# Calculated formation energy, volume per atom and density of crystals of three elements

Below are 13 crystals of three elements. For each, the formation energy, volume per atom and density were calculated. The calculations used PBEsol in SIESTA 5.4.2.

```
crystal   structure  formation energy (eV/atom)  volume per atom (Å³)  density (g/cm³)
SiPb2C        P-4m2                       1.106                  24.5             7.71
Ge7Sn3C2         Cm                       0.472                  21.7             5.67
Ni5CuSn6      P-3m1                      −0.157                  17.2             8.61
Hg5Te4Se        R3m                      −0.158                  33.5             7.90
Nb6AlSn        Pm-3                      −0.180                  17.7             8.24
NbAlC        P4/nmm                      −0.296                  13.1             5.56
CoPd3Si8       Cmmm                      −0.334                  14.9             5.60
Co3Au3O8        R32                      −0.415                  11.6             9.15
CaLaBi         Cmm2                      −0.739                  32.9             6.52
V2PC       P6_3/mmc                      −0.817                  10.9             5.52
Al3InN4        C2/m                      −1.026                   9.5             5.48
Zn2CdO3          R3                      −1.455                  12.9             6.26
SiSn3O8         R-3                      −1.802                  10.3             6.85
```

- Where the volume per atom is larger, the formation energy is mostly higher too.
- CaLaBi is an exception. Its volume per atom is larger than that of Ni5CuSn6, 32.9 Å³ against 17.2 Å³. Yet its formation energy is lower, −0.739 eV/atom against −0.157 eV/atom.
- The volume per atom ranges from 9.5 Å³ for Al3InN4 to 33.5 Å³ for Hg5Te4Se.